### Calculated density and band gap for crystals of space group Cc

The table lists density and band gap for 10 crystals of space group Cc. All values were calculated at the r2SCAN level with the unnamed code.

```json
[
  {"crystal": "NaH3SO5", "density (g/cm³)": 2.2, "band gap (eV)": 6.2},
  {"crystal": "Ca2MgS3", "density (g/cm³)": 2.0, "band gap (eV)": 4.0},
  {"crystal": "Ca2MgSe3", "density (g/cm³)": 3.0, "band gap (eV)": 3.5},
  {"crystal": "Ca2MgTe3", "density (g/cm³)": 3.3, "band gap (eV)": 3.2},
  {"crystal": "Hf3Ge3N8", "density (g/cm³)": 7.1, "band gap (eV)": 2.9},
  {"crystal": "ScAlInN3", "density (g/cm³)": 4.8, "band gap (eV)": 2.8},
  {"crystal": "HfSi2N4", "density (g/cm³)": 6.5, "band gap (eV)": 2.4},
  {"crystal": "ZnCd2Se3", "density (g/cm³)": 5.5, "band gap (eV)": 1.2},
  {"crystal": "AgHgAsTe3", "density (g/cm³)": 6.9, "band gap (eV)": 1.0},
  {"crystal": "BaPI", "density (g/cm³)": 4.4, "band gap (eV)": 0.6}
]
```

Band gap ranges from 0.6 eV for BaPI to 6.2 eV for NaH3SO5. A larger band gap mostly goes with a lower density. Hf3Ge3N8 departs from the tendency relative to BaPI: band gap 2.9 eV against 0.6 eV, density 7.1 g/cm³ against 4.4 g/cm³. Its density is thus higher although its band gap is larger. For Ca2MgS3 4.0 eV, Ca2MgSe3 3.5 eV, Ca2MgTe3 3.2 eV, where only one element changes down its group, each step lowers band gap.